Calculated values of mean nearest-neighbour distance and density, crystals that contain tin

The following 15 crystals that contain tin were calculated with PET-OMAD-S in UPET. The table gives their mean nearest-neighbour distance and density.

```
crystal     structure  mean nearest-neighbour distance (Å)  density (g/cm³)
Cs4SnTe2S2       Cmm2                                3.036            4.178
Si5Ge5SnC          Cm                                2.247            4.372
SiGe2Sn          Fmm2                                2.462            4.630
SiGe2Sn            Pm                                2.457            4.939
HfSnS4           Cmmm                                2.498            5.252
GeSn2N4            Pm                                1.940            5.896
HfSnTe4           I-4                                2.738            6.251
GeSnTe2        P4/mmm                                3.047            6.540
GeSn3O8          Cmmm                                1.972            6.724
LaSn2            Cmmm                                3.210            7.577
HfSn3O8            P2                                2.036            7.662
BaTiSnPbO6      F-43m                                2.147            7.741
ZrHfSnO6         P3m1                                2.180            8.277
In7Au4Sn        P-43m                                2.835           10.089
Au3PdSn          P3m1                                2.715           14.172
```

In this set, the density does not follow the mean nearest-neighbour distance in any clear way. For HfSnTe4 and Au3PdSn, the mean nearest-neighbour distance hardly differs (2.738 Å against 2.715 Å), whereas the density differs markedly (6.251 g/cm³ against 14.172 g/cm³). LaSn2 shows the largest mean nearest-neighbour distance in the table (3.210 Å). The smallest mean nearest-neighbour distance belongs to GeSn2N4 (1.940 Å).